# Computed mean nearest-neighbour distance and work function of films with (110) faces

For 7 films with (110) faces, the table gives mean nearest-neighbour distance and work function. The values come from PBE calculations run in SIESTA 5.4.2.

```json
[
  {"crystal": "NiCu(110)", "crystal structure": "P4/mmm", "film": "3.5 Å", "mean nearest-neighbour distance (Å)": 2.42, "work function (eV)": 4.7},
  {"crystal": "NiRu(110)", "crystal structure": "P4/mmm", "film": "16.5 Å", "mean nearest-neighbour distance (Å)": 2.56, "work function (eV)": 4.5},
  {"crystal": "Ta2Al3Ru5(110)", "crystal structure": "–", "film": "11 Å, Ta at the surface", "mean nearest-neighbour distance (Å)": 2.60, "work function (eV)": 4.6},
  {"crystal": "TiRu(110)", "crystal structure": "–", "film": "9 Å, Ti at the surface", "mean nearest-neighbour distance (Å)": 2.61, "work function (eV)": 4.1},
  {"crystal": "LiAg(110)", "crystal structure": "CsCl type", "film": "11.2 Å", "mean nearest-neighbour distance (Å)": 2.70, "work function (eV)": 3.3},
  {"crystal": "LuScZnPt(110)", "crystal structure": "–", "film": "9 Å, Lu at the surface", "mean nearest-neighbour distance (Å)": 2.79, "work function (eV)": 2.9},
  {"crystal": "InTe(110)", "crystal structure": "rock salt", "film": "11.1 Å", "mean nearest-neighbour distance (Å)": 3.10, "work function (eV)": 4.3}
]
```

On the whole, work function runs against mean nearest-neighbour distance: where the mean nearest-neighbour distance is larger, the work function tends to be smaller. Compare InTe(110) with LiAg(110). InTe(110) has the larger mean nearest-neighbour distance, 3.10 Å against 2.70 Å, and still its work function of 4.3 eV is larger than the 3.3 eV of LiAg(110). Mean nearest-neighbour distance ranges from 2.42 Å for NiCu(110) up to 3.10 Å for InTe(110).